The calculations cover 17 crystals that contain bromine. They were run with LDA in Quantum ESPRESSO. The table collects the resulting minimum direct gap, mean nearest-neighbour distance and density.

```
crystal                     minimum direct gap (eV)  mean nearest-neighbour distance (Å)  density (g/cm³)
Na2BrCl (R-3m)                                  4.1                                 2.79              3.0
CsPbBr3 (cubic perovskite)                      1.2                                 3.13              5.0
CuBr (zinc blende)                              0.4                                 2.38              5.7
Cu2BrCl (P3m1)                                  0.5                                 2.27              5.2
Cs2Ga2Br3F3 (R3m)                               2.7                                 2.43              4.9
Y2BrNF2 (P-6m2)                                 2.5                                 2.35              5.1
CsBrF (I4/mmm)                                  2.6                                 2.53              4.7
PbBr2 (Pnma)                                    3.1                                 2.97              7.2
RbKIBr (R3m)                                    3.7                                 3.30              3.6
Cs2In2Br3F3 (R3m)                               2.8                                 2.52              5.1
Ag2BrCl (R-3m)                                  0.4                                 2.72              6.7
Cu2BrCl (R-3m)                                  0.2                                 2.50              6.2
Na6Cr2BrClO8 (P4mm)                             2.8                                 2.00              3.0
Cs2Tl2Br3F3 (R3m)                               1.9                                 2.58              6.0
CaBr2 (fluorite)                                3.5                                 3.00              4.0
CuSbBr4 (P2/m)                                  0.8                                 2.61              5.3
Li2BrCl (R-3m)                                  5.1                                 2.55              3.2
```

Look at the density and the minimum direct gap side by side. Where the density is higher, the minimum direct gap is mostly smaller. One exception is PbBr2 against CsPbBr3. PbBr2 has the higher density (7.2 g/cm³ against 5.0 g/cm³). Yet its minimum direct gap is larger: 3.1 eV against 1.2 eV.

The series Cs2Ga2Br3F3 2.7 eV, Cs2In2Br3F3 2.8 eV, Cs2Tl2Br3F3 1.9 eV replaces one element by the next one down its group. The minimum direct gap shows no steady trend along it. The largest minimum direct gap in the table is that of Li2BrCl. The smallest is that of Cu2BrCl (R-3m).